We calculated band gaps for 6 crystals of space group P-3m1 that contain nitrogen. The method was rSCAN, and the program was GPAW. These calculations start from structures already relaxed with r2SCAN. The mean atomic mass column is derived from the formula alone.

```
crystal  mean atomic mass (u)  band gap (eV)
Li2TiN2                 17.95            1.2
YAl5N6                  25.65            0.6
Li2SnN2                 32.12            2.5
YGa5N6                  43.46            1.0
Li2HfN2                 44.08            2.3
YIn5N6                  62.25            0.8
```

Between the mean atomic mass and the band gap, this table shows no clear connection.